Below are 11 crystals of two elements with their Fermi velocity, density of states near the Fermi level and mean nearest-neighbour distance, as calculated using VASP with MS2.

| crystal | structure | mean Fermi velocity (×10⁵ m/s) | DOS within 0.2 eV of the Fermi level (states/eV per atom) | mean nearest-neighbour distance (Å) |
|---|---|---|---|---|
| HfN | zinc blende | 7.6 | 0.3 | 2.1076 |
| HfN | WC type | 3.5 | 0.7 | 2.2792 |
| BePd | CsCl type | 6.0 | 0.4 | 2.4240 |
| HgO | rock salt | 3.2 | 0.4 | 2.4308 |
| SiSn | P-3m1 | 4.8 | 0.2 | 2.5431 |
| Ni3Pt | Cu3Au type | 2.7 | 1.1 | 2.5459 |
| TiCu | P4/nmm | 3.8 | 0.6 | 2.5653 |
| AlRh | CsCl type | 6.0 | 0.2 | 2.5746 |
| TiAl | P4/mmm | 4.0 | 0.8 | 2.8011 |
| In2Au | antifluorite | 12.0 | 0.3 | 2.8224 |
| TiIn | P4/mmm | 3.9 | 0.7 | 2.9600 |

As a general tendency, a higher Fermi velocity goes with a lower density of states near the Fermi level in this table. Against the tendency, TiAl shows a higher Fermi velocity than HgO (4.0 ×10⁵ m/s vs. 3.2 ×10⁵ m/s), while its density of states near the Fermi level is higher (0.8 states/eV per atom vs. 0.4 states/eV per atom). The highest Fermi velocity in the table belongs to In2Au (12.0 ×10⁵ m/s), the lowest to Ni3Pt (2.7 ×10⁵ m/s).